Computed volume per atom, formation energy and effective electron mass of selected crystals that contain boron

We calculated the volume per atom, formation energy and effective electron mass of 13 crystals that contain boron with PBE+D3(BJ), using VASP. The results are summarized in the table.

| crystal | structure | volume per atom (Å³) | formation energy (eV/atom) | electron mass (mₑ) |
|---|---|---|---|---|
| AlB5N6 | P-62m | 9.5 | −1.0886 | 1.0 |
| AlB7N8 | Fmm2 | 9.4 | −1.0669 | 0.9 |
| ScB5N6 | R32 | 9.5 | −0.9944 | 0.7 |
| AlBN2 | R3 | 10.8 | −0.9317 | 0.5 |
| InB6N7 | Fmm2 | 9.9 | −0.8490 | 0.5 |
| AlB5PN5 | Amm2 | 10.4 | −0.7487 | 0.5 |
| Al2GaBN4 | Amm2 | 13.2 | −0.4970 | 0.3 |
| BSbN2 | R3 | 15.4 | −0.3567 | 1.2 |
| AlB3P2N2 | P2_1/m | 12.8 | −0.2868 | 0.6 |
| InB3N4 | P-43m | 8.0 | −0.2588 | 0.9 |
| ZnB2I8 | P-3m1 | 38.2 | −0.2414 | 0.6 |
| AlGa2B3As3N3 | P-62m | 15.7 | 0.0567 | 0.3 |
| GaB5Sb3N3 | C2 | 18.2 | 0.2003 | 0.5 |

- In most cases, a crystal whose volume per atom is larger also has a higher formation energy.
- For AlBN2 and InB3N4, the relation is reversed. The volume per atom of AlBN2 is larger (10.8 Å³ against 8.0 Å³), but its formation energy is lower (−0.9317 eV/atom against −0.2588 eV/atom).
- Of the crystals listed, 3 contain gallium. Their mean formation energy is −0.0800 eV/atom, compared with −0.6823 eV/atom for the others.

These results say nothing about whether each crystal can actually be made. Some are known only from calculations.